Crystals of two elements: Fermi velocity and density of states near the Fermi level

This table lists the Fermi velocity and density of states near the Fermi level of 15 crystals of two elements, as calculated with PBE in Elk. PBEsol was used beforehand to relax the crystal structures. Mean atomic masses in the table follow from the formulas and are not results of the calculations.

| crystal | mean atomic mass (u) | mean Fermi velocity (×10⁵ m/s) | DOS within 0.2 eV of the Fermi level (states/eV per atom) |
|---|---|---|---|
| AgAu2 (Immm) | 167.3 | 12.242 | 0.259 |
| Zn2Au (antifluorite) | 109.2 | 11.440 | 0.356 |
| Al3Ag (P4/mmm) | 47.2 | 11.101 | 0.309 |
| InAu (P3m1) | 155.9 | 8.989 | 0.377 |
| Be3Al (P-6m2) | 13.5 | 8.274 | 0.315 |
| TaMo2 (I4/mmm) | 124.3 | 7.936 | 0.430 |
| InGe (zinc blende) | 93.7 | 6.930 | 0.671 |
| LaSe (rock salt) | 108.9 | 6.677 | 0.610 |
| BaSi2 (P-3m1) | 64.5 | 5.737 | 0.386 |
| RuW (R-3m) | 142.5 | 5.620 | 0.934 |
| ZnTe (NiAs type) | 96.5 | 5.611 | 0.272 |
| NbP (P6_3/mmc) | 61.9 | 4.291 | 0.501 |
| LuN2 (fluorite) | 67.7 | 3.526 | 1.232 |
| MoAs (I4_1md) | 85.4 | 3.474 | 0.700 |
| FeTe (NiAs type) | 91.7 | 2.732 | 1.219 |

Where the Fermi velocity is higher, the density of states near the Fermi level tends to be lower. TaMo2 and ZnTe go against this tendency. The Fermi velocity of TaMo2 is higher (7.936 ×10⁵ m/s against 5.611 ×10⁵ m/s), but its density of states near the Fermi level is higher (0.430 states/eV per atom against 0.272 states/eV per atom). With almost equal Fermi velocity (5.620 ×10⁵ m/s for RuW, 5.611 ×10⁵ m/s for ZnTe), the two still differ clearly in density of states near the Fermi level: 0.934 states/eV per atom and 0.272 states/eV per atom. Of all entries, AgAu2 has the highest Fermi velocity, at 12.242 ×10⁵ m/s, and FeTe the lowest, at 2.732 ×10⁵ m/s.